**Ionisation energy and minimum direct gap of sheets that contain magnesium**

For 7 sheets that contain magnesium we calculated the ionisation energy and minimum direct gap with r2SCAN+D3(BJ), using VASP 6.6.1, and the results are collected in the following table. The calculations start from structures that had already been relaxed with PBE+D3(BJ).

```
crystal       form  ionisation energy (eV)  minimum direct gap (eV)
MgCl2     3 layers                   8.482                      6.7
Mg2ZnCl6  2 layers                   8.359                      5.7
MgBr2     4 layers                   7.660                      5.4
MgI2      3 layers                   6.650                      4.6
Mg2SnBr6  2 layers                   6.451                      3.4
MgSn2O3   2 layers                   5.096                      1.9
MgZnH4O4  2 layers                   4.106                      3.4
```

The ionisation energy spans from 4.106 eV for MgZnH4O4 to 8.482 eV for MgCl2. As a rule of thumb for this table, the ionisation energy is higher in crystals whose minimum direct gap is larger. The tendency does not hold everywhere. Compare MgZnH4O4 and MgSn2O3: the minimum direct gap is 3.4 eV for MgZnH4O4 and 1.9 eV for MgSn2O3, while the ionisation energy is 4.106 eV for MgZnH4O4 and 5.096 eV for MgSn2O3, so the ionisation energy of MgZnH4O4 is lower.